The table lists band gap, density and volume per atom for 9 crystals that contain bromine, calculated with PBE in VASP.

```
crystal             band gap (eV)  density (g/cm³)  volume per atom (Å³)
CsSrBr3 (P1)                  4.2            3.490                 43.80
NaSnBr2Cl (P4/mmm)            0.5            2.965                 37.74
Pb2SbBr (P4/mmm)              0.0            7.550                 33.87
Tl2BrCl (P4/mmm)              2.1            6.931                 31.39
Au2BrCl (P3m1)                0.1            7.677                 27.54
Nb3As3I2Br (Cm)               0.0            6.039                 25.58
Ag2BrF (R-3m)                 0.0            6.734                 19.40
CsKBrNO8 (I-4m2)              0.0            2.937                 18.56
TaBrN (Cmmm)                  0.0            8.701                 17.49
```

Crystals with a larger volume per atom tend to have a larger band gap as well. Compared with Au2BrCl, Pb2SbBr has a larger volume per atom (33.87 Å³ against 27.54 Å³) but a smaller band gap (0.0 eV against 0.1 eV), contrary to the tendency. Of all entries, CsSrBr3 shows the largest volume per atom (43.80 Å³) and TaBrN the smallest (17.49 Å³).